### Crystals of space group I-4m2 that contain tellurium: band gap and lattice parameter a

For 7 crystals of space group I-4m2 that contain tellurium, the table gives band gap and lattice parameter a as calculated with PBE+D3 in CP2K 2026.2.

```
crystal,band gap (eV),a (Å)
CdHg2Te3,0.000,4.662
MgHg2Te3,0.281,4.650
MgCd2Te3,1.187,4.631
Cd2HgTe2Se,0.000,4.558
ZnHg2Te3,0.000,4.538
MgZn2Te3,1.473,4.412
Zn2HgTe2Se,0.150,4.330
```

The lattice parameter a is largest for CdHg2Te3 (4.662 Å) and smallest for Zn2HgTe2Se (4.330 Å). Comparing the lattice parameter a with the band gap row by row gives no clear pattern.

With PBE+D3, calculated band gaps usually come out smaller than measured values.